Calculations with r2SCAN, carried out in GPAW 26.7.0, give the densities of the 15 crystals that contain selenium listed below. The mean atomic mass in the table is not a result of the calculations but follows from the formula.

| crystal | density (g/cm³) | mean atomic mass (u) |
|---|---|---|
| CsK3Na4Se4 (P-43m) | 2.66 | 54.84 |
| Sr3CaSe4 (Pm-3m) | 4.30 | 77.35 |
| LaAlSe3 (cubic perovskite) | 5.59 | 80.56 |
| In3AgSbAsSe2 (Pmm2) | 5.61 | 100.87 |
| ZrSeO (half-Heusler) | 5.84 | 62.06 |
| FeCo2Se4 (C2/m) | 6.71 | 69.94 |
| HgPbSe2 (P3m1) | 6.84 | 141.43 |
| MgHg4Te4Se (I-4) | 6.92 | 141.60 |
| CdSe (rock salt) | 6.94 | 95.69 |
| AgSbTeSe (I-4m2) | 7.01 | 109.05 |
| CdPb2SeS2 (I4/mmm) | 7.28 | 111.65 |
| Hg2SeS (P3m1) | 7.58 | 128.05 |
| ZnPb2TeSe2 (I4/mmm) | 7.69 | 127.55 |
| Pb4TeSe2S (I4/mmm) | 7.90 | 143.30 |
| Hg3PtTeSe3 (P4/mmm) | 10.38 | 145.17 |

At one end of the range lies Hg3PtTeSe3, with a density of 10.38 g/cm³. At the other lies CsK3Na4Se4, with 2.66 g/cm³. A tendency can be seen for the mean atomic mass to be higher in crystals whose density is higher. Compared with HgPbSe2, AgSbTeSe has the higher density (7.01 g/cm³ against 6.84 g/cm³). Even so, its mean atomic mass is lower: 109.05 u against 141.43 u. Another counterexample is provided by CdPb2SeS2 and MgHg4Te4Se. With 7.28 g/cm³, CdPb2SeS2 has a higher density than MgHg4Te4Se, which has 6.92 g/cm³, but the mean atomic mass of CdPb2SeS2, 111.65 u, is lower than that of MgHg4Te4Se, 141.60 u. Despite having heavier atoms, MgHg4Te4Se is less dense than CdPb2SeS2. This follows entirely from the room those atoms occupy: 33.958 Å³ per atom, whereas CdPb2SeS2 needs only 25.465 Å³. Taken on their own, the 5 crystals that contain tellurium give a mean density of 7.98 g/cm³, against 5.94 g/cm³ for the rest.